### Ionisation energy, minimum direct gap, electron affinity and mean nearest-neighbour distance of films with (010) faces

We calculated the ionisation energy, minimum direct gap, electron affinity and mean nearest-neighbour distance of 19 films with (010) faces with r2SCAN, using VASP, and collected the results in the table below.

| crystal | crystal structure | film | ionisation energy (eV) | minimum direct gap (eV) | electron affinity (eV) | mean nearest-neighbour distance (Å) |
|---|---|---|---|---|---|---|
| Al3As2P(010) | Imm2 | 17.9 Å | 5.706 | 1.809 | 4.365 | 2.393 |
| Ge2SnN4(010) | P2_1/m | 8.0 Å | 5.976 | 0.494 | 5.482 | 1.836 |
| KSb2(010) | C2/m | 8.4 Å | 3.997 | 0.452 | 3.545 | 3.050 |
| In3Sb2As(010) | Imm2 | 6.8 Å | 4.972 | 0.928 | 4.401 | 2.726 |
| Sr3P4(010) | Fdd2 | 4.3 Å | 3.288 | 1.620 | 1.669 | 2.578 |
| Al2AsN(010) | Cm | 7.1 Å | 4.590 | 0.898 | 3.691 | 1.983 |
| Ga3AlN4(010) | Cm | 4.7 Å | 5.698 | 1.796 | 3.902 | 1.853 |
| Al2BAs3(010) | Imm2 | 5.7 Å | 4.726 | 0.618 | 4.459 | 2.250 |
| HfTiS4(010) | Cmmm | 16.8 Å | 6.451 | 0.370 | 6.081 | 2.379 |
| AlGa2As3(010) | Cmc2_1 | 3.5 Å | 5.660 | 2.549 | 3.241 | 2.395 |
| Cd3Te2Se(010) | Imm2 | 20.2 Å | 5.605 | 1.322 | 4.283 | 2.712 |
| SiGeO4(010) | Pc | 14.2 Å | 8.309 | 3.566 | 4.764 | 1.639 |
| Ta2O5(010) | Cmmm | 19.7 Å | 5.867 | 2.389 | 4.479 | 1.933 |
| ZrGeO4(010) | P2_1/c | 4.7 Å | 7.813 | 3.473 | 4.341 | 1.857 |
| MgCd3O4(010) | Amm2 | 8.6 Å | 5.419 | 1.050 | 4.369 | 2.031 |
| GeSnSb2Te5(010) | Cm | 12.4 Å | 4.628 | 0.665 | 3.993 | 2.812 |
| ScInN2(010) | Pmc2_1 | 18.3 Å | 5.323 | 1.950 | 3.837 | 2.097 |
| Nb2O5(010) | Pmmn | 12.9 Å | 6.082 | 2.666 | 4.325 | 1.860 |
| V2O5(010) | Pmmn | 17.5 Å | 6.902 | 1.699 | 5.655 | 1.697 |

Of all entries, HfTiS4(010) has the largest electron affinity (6.081 eV) and Sr3P4(010) the smallest electron affinity (1.669 eV). On the whole, the ionisation energy and the electron affinity rise together, though not in every case. Ga3AlN4(010) and Al2BAs3(010) go against this. Ga3AlN4(010) has the higher ionisation energy (5.698 eV against 4.726 eV), yet its electron affinity is smaller (3.902 eV against 4.459 eV).